### Exercise: density of states near the Fermi level, volume per atom and density for a set of crystals that contain magnesium

The table below lists the density of states near the Fermi level, volume per atom and density of 15 crystals that contain magnesium, all calculated with vdW-DF-C09 in SIESTA.

| crystal | DOS within 0.2 eV of the Fermi level (states/eV per atom) | volume per atom (Å³) | density (g/cm³) |
|---|---|---|---|
| LaMgAg2 (Heusler) | 0.87 | 22.72 | 6.924 |
| LiMg2Zn (Heusler) | 0.25 | 17.65 | 2.844 |
| MgInAg2 (Heusler) | 0.20 | 18.64 | 7.905 |
| MgCu2 (I4/mmm) | 0.31 | 13.66 | 6.133 |
| MgScAg2 (Heusler) | 0.68 | 18.45 | 6.414 |
| MgSc3O (Pm-3m) | 0.54 | 17.65 | 3.295 |
| LiMg7 (P-6m2) | 0.38 | 22.06 | 1.666 |
| Mg4Sc (I4/m) | 0.78 | 22.65 | 2.085 |
| MgAlAg2 (Heusler) | 0.21 | 16.90 | 6.561 |
| LiMg2Ga (Heusler) | 0.26 | 18.40 | 2.826 |
| La2Mg3Cd5 (Amm2) | 0.70 | 25.10 | 6.039 |
| MgTa3 (Pm-3n) | 1.34 | 17.95 | 13.113 |
| MgRh (CsCl type) | 0.60 | 14.87 | 7.105 |
| MgZnTe2 (R-3m) | 0.23 | 24.56 | 5.830 |
| Y2Mg3Cd5 (Amm2) | 0.54 | 23.67 | 5.703 |

Of all the crystals listed, MgTa3 has the highest density of states near the Fermi level (1.34 states/eV per atom) and MgInAg2 the lowest (0.20 states/eV per atom). The volume per atom does not follow the density of states near the Fermi level in any obvious way here. Taking the 3 crystals that contain lithium on their own, we find a mean density of states near the Fermi level of 0.30 states/eV per atom. For the remainder the mean is 0.58 states/eV per atom.